### Values of lattice parameter c, effective electron mass and lattice parameter b for crystals of space group Fmm2 that contain bromine

Calculations with PBE in VASP yield the lattice parameter c, effective electron mass and lattice parameter b of the 8 crystals of space group Fmm2 that contain bromine in the table. No calculation is needed for the mean atomic mass, which follows from the formula.

| crystal | c (Å) | mean atomic mass (u) | electron mass (mₑ) | b (Å) |
|---|---|---|---|---|
| Rb2SnBr3Cl3 | 10.767 | 70.63 | 0.5 | 10.7538 |
| Na2SnI3Br3 | 12.714 | 87.23 | 0.4 | 12.0230 |
| Cs2SnI3Br2Cl | 11.697 | 106.72 | 0.4 | 11.7188 |
| Cs2SnI3Br3 | 11.773 | 111.66 | 0.3 | 11.7225 |
| Cd3BrCl3F2 | 10.863 | 62.39 | 0.3 | 11.2508 |
| Cd3Br3ClF2 | 11.533 | 72.27 | 0.3 | 11.1289 |
| Cs2Au2Br5Cl | 11.183 | 109.47 | 0.3 | 11.7615 |
| Cs2Au2I3Br3 | 11.690 | 128.02 | 0.2 | 11.9947 |

Of the crystals listed, Na2SnI3Br3 has the largest lattice parameter c, at 12.714 Å, and Rb2SnBr3Cl3 the smallest lattice parameter c, at 10.767 Å. As a tendency, crystals whose lattice parameter c is larger also have a larger lattice parameter b. An exception is Cs2SnI3Br2Cl: its lattice parameter c is larger than that of Cs2Au2Br5Cl (11.697 Å against 11.183 Å), yet its lattice parameter b is smaller (11.7188 Å against 11.7615 Å). The mean lattice parameter c is 11.968 Å for the 4 crystals that contain iodine and 11.086 Å for all others.